Band gaps of crystals of two elements

The table lists 19 crystals of two elements together with their band gaps, as calculated with revPBE+D3(BJ) in VASP. We did not calculate the mean atomic mass. It is simply worked out from the formula. With revPBE+D3(BJ), calculated band gaps tend to come out smaller than measured ones.

| crystal | band gap (eV) | mean atomic mass (u) |
|---|---|---|
| InSe (C2/m) | 0.47 | 97 |
| InP (zinc blende) | 0.78 | 73 |
| SrO (rock salt) | 3.42 | 52 |
| BaS (rock salt) | 2.21 | 85 |
| PbSe (CsCl type) | 0.00 | 143 |
| NaCl (rock salt) | 5.50 | 29 |
| KBr (rock salt) | 4.72 | 60 |
| SnSe2 (P3m1) | 0.28 | 92 |
| MoS2 (P-3m1) | 0.00 | 53 |
| CuI (zinc blende) | 1.42 | 95 |
| HgSe (zinc blende) | 0.00 | 140 |
| WS2 (P6_3/mmc) | 0.82 | 83 |
| GaC3 (Cu3Au type) | 0.00 | 26 |
| CaB2 (P6/mmm) | 0.00 | 21 |
| SiC (zinc blende) | 1.34 | 20 |
| PbO2 (fluorite) | 0.00 | 80 |
| InAs (zinc blende) | 0.00 | 95 |
| TiC (rock salt) | 0.00 | 30 |
| PbS (rock salt) | 0.41 | 120 |

Knowing the mean atomic mass of a crystal in this table tells us little about its band gap.